This table collects calculated band gap, density and lattice parameter a for 11 crystals with the cubic perovskite structure. The method throughout is WC, and the program is SIESTA. The mean atomic mass needs no calculation of this kind, since it is fixed by the formula of each crystal.

| crystal | band gap (eV) | density (g/cm³) | a (Å) | mean atomic mass (u) |
|---|---|---|---|---|
| RbSnI3 | 0.196 | 4.10 | 6.188 | 117.0 |
| KSnI3 | 0.176 | 3.79 | 6.179 | 107.7 |
| BaZrSe3 | 0.000 | 5.50 | 5.199 | 93.1 |
| CsHgF3 | 0.913 | 6.97 | 4.531 | 78.1 |
| CsSnCl3 | 0.538 | 3.55 | 5.510 | 71.6 |
| CsSrF3 | 6.396 | 4.33 | 4.739 | 55.5 |
| CaHfO3 | 3.587 | 6.58 | 4.068 | 53.3 |
| LaCoO3 | 0.000 | 7.49 | 3.791 | 49.2 |
| BaFeO3 | 0.000 | 6.71 | 3.908 | 48.2 |
| CsCaF3 | 7.208 | 4.28 | 4.468 | 46.0 |
| LiMgF3 | 5.896 | 2.48 | 3.894 | 17.6 |

The mean atomic mass and the lattice parameter a tend to go together here. Where the mean atomic mass is higher, the lattice parameter a is mostly larger as well. One exception is LaCoO3. Its mean atomic mass is higher than that of CsCaF3 (49.2 u against 46.0 u), yet its lattice parameter a is smaller (3.791 Å against 4.468 Å). Among these crystals the lattice parameter a is largest for RbSnI3 and smallest for LaCoO3, with values of 6.188 Å and 3.791 Å. The 3 crystals that contain tin have a mean lattice parameter a of 5.959 Å. For the others the mean is 4.325 Å.